We calculated the lattice parameter a and density for 8 crystals with the Heusler structure with PET-OMat-S in UPET. The results are given in the table. Unlike the other columns, the mean atomic mass was not calculated but taken from the chemical formula.

| crystal | mean atomic mass (u) | a (Å) | density (g/cm³) |
|---|---|---|---|
| TiNi2Sn | 70.99 | 6.11 | 8.3 |
| MgAlIr2 | 108.93 | 6.11 | 12.7 |
| MnGaRu2 | 81.70 | 4.24 | 10.1 |
| MnCu2Sb | 75.95 | 6.30 | 8.1 |
| MgSc2Tl | 79.65 | 7.15 | 5.8 |
| NbAlCo2 | 59.44 | 5.97 | 7.4 |
| LaCeMg2 | 81.91 | 7.82 | 4.6 |
| MnAlPd2 | 73.69 | 6.18 | 8.3 |

Reading down the column, we found the largest lattice parameter a for LaCeMg2 (7.82 Å) and the smallest lattice parameter a for MnGaRu2 (4.24 Å). Crystals with a higher density mostly had a smaller lattice parameter a, though the tendency was not strict. For MnAlPd2 compared with NbAlCo2, the tendency was reversed. The density was 8.3 g/cm³ against 7.4 g/cm³, while the lattice parameter a was 6.18 Å against 5.97 Å, so MnAlPd2 had the higher density and still the larger lattice parameter a. For the 3 entries that contain magnesium, the mean lattice parameter a came to 7.03 Å, whereas the other entries gave 5.76 Å.